Calculated substitution energy and density of states near the Fermi level are given for 13 point defects in crystals that contain silicon. The calculations were done with PBEsol in SIESTA.

\begin{tabular}{lrrrr}
\hline
crystal & crystal structure & defect & substitution energy (eV) & DOS within 0.4 eV of the Fermi level (states/eV per atom) \\
\hline
SrAl2Si2 & P-3m1 & Cd-doped, cell of 30 atoms & 0.61 & 0.18 \\
Si3Ge2C & P3m1 & P-doped, cell of 24 atoms & -0.50 & 0.18 \\
SrPtSi & P2\_13 & Ba-doped, cell of 24 atoms & 0.08 & 0.25 \\
PdPt3Si4 & Pm & Fe-doped, cell of 32 atoms & 0.14 & 0.25 \\
Zr2Ti2Si3Ge & Pm & Sb-doped, cell of 32 atoms & 1.54 & 0.45 \\
ZrTiSi4 & Amm2 & Sb-doped, cell of 30 atoms & 1.33 & 0.32 \\
NiPtSi & Imm2 & Pd-doped, +3\% biaxial strain in the (110) plane, cell of 24 atoms & -0.29 & 0.42 \\
Co3PdSi3Ge & R3 & Sb-doped, cell of 32 atoms & 1.69 & 0.41 \\
CaSi & Cmcm & Sb-doped, cell of 32 atoms & -0.07 & 0.45 \\
Si2GeSn & P3m1 & Pb-doped, cell of 36 atoms & 0.77 & 0.09 \\
Si6GeC & Pm & Sb-doped, cell of 32 atoms & 0.99 & 0.15 \\
ScCuSi & P-62m & Hf-doped, cell of 27 atoms & 0.24 & 0.25 \\
Si7Ge & R-3m & Sb-doped, +0.8\% biaxial strain in the (0001) plane, cell of 32 atoms & 0.10 & 0.45 \\
\hline
\end{tabular}

Between density of states near the Fermi level and substitution energy, no clear connection appears in this table.

Neutral defects are considered. The energies are for atoms exchanged with the pure elements.